Crystals of space group Cmcm: Fermi velocity, density of states near the Fermi level, formation energy and mean nearest-neighbour distance

The following table gives the Fermi velocity, density of states near the Fermi level, formation energy and mean nearest-neighbour distance for 7 crystals of space group Cmcm. Every entry is the result of a PBEsol calculation performed with Quantum ESPRESSO.

```
crystal	mean Fermi velocity (×10⁵ m/s)	DOS within 0.2 eV of the Fermi level (states/eV per atom)	formation energy (eV/atom)	mean nearest-neighbour distance (Å)
NiB	4.85	0.28	-0.289	1.9344
AlSb	8.40	0.34	0.002	2.7961
YGe	4.78	0.49	-0.976	2.7945
ScGe	4.40	0.50	-0.911	2.6645
YGa	2.98	0.86	-0.698	2.7972
LaGa	2.33	0.95	-0.590	2.8798
LaAl	2.25	1.11	-0.321	2.9370
```

Of the crystals in the table, AlSb has the highest Fermi velocity, 8.40 ×10⁵ m/s, and LaAl the lowest, 2.25 ×10⁵ m/s. Looking down the table, I see that the crystals with a higher density of states near the Fermi level mostly show a lower Fermi velocity. Consider AlSb and NiB. The density of states near the Fermi level is 0.34 states/eV per atom for AlSb and 0.28 states/eV per atom for NiB, so AlSb has the higher density of states near the Fermi level. Its Fermi velocity, however, is higher: 8.40 ×10⁵ m/s, as against 4.85 ×10⁵ m/s.